Calculated band gap, density of states near the Fermi level and mean nearest-neighbour distance for crystals of space group R-3m

What follows is a table of 11 crystals of space group R-3m. The band gap, density of states near the Fermi level and mean nearest-neighbour distance in it were calculated at the r2SCAN level with VASP 6.6.1.

| crystal | band gap (eV) | DOS within 0.2 eV of the Fermi level (states/eV per atom) | mean nearest-neighbour distance (Å) |
|---|---|---|---|
| TiWN2 | 0.0 | 0.50 | 2.123 |
| Nb4WC5 | 0.0 | 0.44 | 2.225 |
| NaHgF2 | 0.0 | 0.21 | 2.246 |
| Nb2BC | 0.0 | 0.37 | 2.265 |
| ZrNb3C4 | 0.0 | 0.32 | 2.269 |
| Zr5Al2C3 | 0.0 | 0.28 | 2.443 |
| BaCu4As2 | 0.0 | 0.22 | 2.567 |
| RbIrS2 | 0.0 | 0.30 | 2.581 |
| AlIr | 0.0 | 0.48 | 2.601 |
| GaCuTe2 | 0.0 | 0.58 | 2.798 |
| Mg3InAg4 | 0.0 | 0.24 | 2.839 |

The largest mean nearest-neighbour distance in the table belongs to Mg3InAg4 (2.839 Å). The smallest belongs to TiWN2 (2.123 Å). There is no clear trend linking mean nearest-neighbour distance and density of states near the Fermi level among the entries here. Compare NaHgF2 and Nb2BC. Their mean nearest-neighbour distance is almost equal, 2.246 Å and 2.265 Å, while the density of states near the Fermi level is 0.21 states/eV per atom for NaHgF2 and 0.37 states/eV per atom for Nb2BC.